Values of density, band gap and volume per atom for crystals of 5 elements

We calculated the density, band gap and volume per atom of 10 crystals of 5 elements with PBEsol, using VASP 6.6.1, and collected the results in this table.

\begin{tabular}{lrrrr}
\hline
crystal & structure & density (g/cm³) & band gap (eV) & volume per atom (Å³) \\
\hline
Zr4Hf2TiNbO16 & Imm2 & 6.333 & 0.0 & 12.222 \\
BaMgHfTiO6 & Pmmm & 6.291 & 2.2 & 12.775 \\
SrH2CClO3 & C2/m & 2.963 & 3.6 & 12.968 \\
BaSr2Si6N2O12 & P-3 & 3.895 & 4.7 & 12.996 \\
Al5Ni2CuPtIr & Cm & 8.381 & 0.0 & 13.931 \\
BaSrZrSnO6 & P4\_2/mmc & 6.277 & 3.5 & 14.045 \\
Ga2Ag2Te2SeS & P3m1 & 7.032 & 0.0 & 21.294 \\
MgCd4HgSe3S3 & Cm & 5.316 & 0.7 & 26.230 \\
AlGa2In3Sb3As3 & P31m & 5.341 & 0.0 & 28.521 \\
Cd4Hg4Te3Se4S & R3m & 6.790 & 0.0 & 30.308 \\
\hline
\end{tabular}

Among these, Al5Ni2CuPtIr has the highest density (8.381 g/cm³) and SrH2CClO3 has the lowest density (2.963 g/cm³). In most cases, the crystals with a higher density show a smaller band gap. BaMgHfTiO6 doesn't follow this tendency: its density is higher than that of AlGa2In3Sb3As3 (6.291 g/cm³ against 5.341 g/cm³), yet its band gap is larger (2.2 eV against 0.0 eV). The density hardly tells Zr4Hf2TiNbO16 and BaMgHfTiO6 apart (6.333 g/cm³ against 6.291 g/cm³). The band gap does, with 0.0 eV against 2.2 eV. The 3 crystals that contain strontium have a mean density of 4.378 g/cm³, the others one of 6.498 g/cm³.